Calculations with DD-r2SCANH, run in VASP, provide the band gaps of the 10 crystals that contain bismuth listed below. The atomic positions and cell shapes had been optimized beforehand with HSE06. Unlike the other columns, the mean atomic mass is determined by the formula alone and was not calculated.

```
crystal,structure,mean atomic mass (u),band gap (eV)
GaBiSO6,P312,45.20,4.42
GaBiSeO6,P312,50.41,3.64
BiVO4,I4_1/amd,53.99,4.23
GaBiTeO6,P312,55.81,4.37
BaSrScBiO6,R3,57.49,4.41
Ge2Bi2O7,Fd-3m,61.38,4.26
GaWBiO6,P312,62.06,3.00
YBiO3,P3m1,69.18,4.18
YBiO3,P-3m1,69.18,3.63
Bi2O3,P-3m1,93.19,2.16
```

The extremes of the band gap in this set are GaBiSO6, at 4.42 eV, and Bi2O3, at 2.16 eV, the former being the largest and the latter the smallest. As a rule, those crystals whose mean atomic mass is higher have a band gap that is smaller. Not every crystal fits. BaSrScBiO6 has a higher mean atomic mass than GaBiSeO6 (57.49 u against 50.41 u), but a larger band gap (4.41 eV against 3.64 eV). Although the mean atomic mass of Ge2Bi2O7 (61.38 u) is close to that of GaWBiO6 (62.06 u), the two differ markedly in band gap, with 4.26 eV and 3.00 eV. Replacing one element by its heavier congeners gives GaBiSO6 4.42 eV, GaBiSeO6 3.64 eV, GaBiTeO6 4.37 eV, and the band gap changes direction along the way.